Calculated surface energy and mean nearest-neighbour distance of films that contain indium

The table below gives the surface energy and mean nearest-neighbour distance of 7 films that contain indium, as calculated with WC in SIESTA.

| crystal | crystal structure | film | surface energy (J/m²) | mean nearest-neighbour distance (Å) |
|---|---|---|---|---|
| AlInSbN(11-20) | P3m1 | 5.8 Å | 0.5 | 2.12 |
| InBi(110) | zinc blende | 14.5 Å | 0.3 | 2.92 |
| GaIn2P3(100) | I-4m2 | 6.1 Å | 0.8 | 2.47 |
| In2PN(11-20) | P3m1 | 7.8 Å | 0.5 | 2.23 |
| In3As2N(100) | Imm2 | 8.0 Å | 0.6 | 2.31 |
| GaInBi2(11-20) | R-3m | 4.3 Å | 0.4 | 2.87 |
| InBP2(11-20) | R3m | 5.5 Å | 0.3 | 2.09 |

The mean nearest-neighbour distance and the surface energy do not appear to be related in any systematic way here.